# Worked example: mean nearest-neighbour distance and net spin moment per atom of crystals of four elements

Here we look at 10 crystals of four elements. For each one, the mean nearest-neighbour distance and net spin moment per atom were calculated with PBEsol, using the unnamed plane-wave code.

| crystal | structure | mean nearest-neighbour distance (Å) | net moment per atom (μB) |
|---|---|---|---|
| Mn2GaAgTe4 | I-42m | 2.66 | 1.22 |
| La2MnFeSi2 | P-4m2 | 2.57 | 0.33 |
| MnFe2Ni8Pt | Pmm2 | 2.47 | 1.19 |
| EuMnCoAs2 | I-4m2 | 2.46 | 1.37 |
| MnFeCo2B2 | Fmm2 | 2.10 | 0.78 |
| Sr2NiTeO6 | I4/m | 2.07 | 0.20 |
| Ti3CrMoN5 | I4mm | 2.06 | 0.21 |
| ZrHfMo2O8 | C222 | 2.02 | 0.29 |
| Cu2GeSnO6 | R3 | 1.95 | 0.20 |
| VCuAsO6 | Cc | 1.72 | 0.11 |

The largest mean nearest-neighbour distance in this table is that of Mn2GaAgTe4, 2.66 Å, while the smallest is that of VCuAsO6, 1.72 Å. As a rule, crystals with a larger net spin moment per atom also have a larger mean nearest-neighbour distance, though there are exceptions. Compare EuMnCoAs2 with La2MnFeSi2. Although EuMnCoAs2 has the larger net spin moment per atom of the two (1.37 μB and 0.33 μB), its mean nearest-neighbour distance of 2.46 Å is smaller than the 2.57 Å of La2MnFeSi2.